## Minimum direct gaps for a set of crystals of space group Cm

For 12 crystals of space group Cm, the minimum direct gaps were calculated with GLLB-SC using GPAW, and the results are collected in the following table. All calculations start from structures relaxed earlier with PBEsol. The mean atomic mass follows from the chemical formula alone and is not a result of the calculations.

```
crystal	mean atomic mass (u)	minimum direct gap (eV)
BePb4SeS4	104.5	1.987
Zn3CdTe4	102.4	1.752
Cd7HgSe8	101.2	1.184
Ge3Sn2Te3S2	90.2	0.469
ZnCd3Se2S2	78.1	2.042
Zn3Cd3SeS5	64.4	2.575
Ga5As3P2	63.5	1.735
GaAl3As4	56.3	2.384
Ga5InN6	45.6	2.365
Ga3InO6	42.0	3.875
YSc2GaN4	38.1	2.821
AlGaB2N4	21.8	5.843
```

A tendency can be seen for the minimum direct gap to be smaller in crystals whose mean atomic mass is higher. An exception to the tendency is found in BePb4SeS4 and Ge3Sn2Te3S2, where the mean atomic mass is higher for BePb4SeS4 (104.5 u versus 90.2 u) while the minimum direct gap of BePb4SeS4 is larger (1.987 eV versus 0.469 eV). AlGaB2N4 has the largest minimum direct gap in the table, 5.843 eV, and Ge3Sn2Te3S2 the smallest minimum direct gap, 0.469 eV.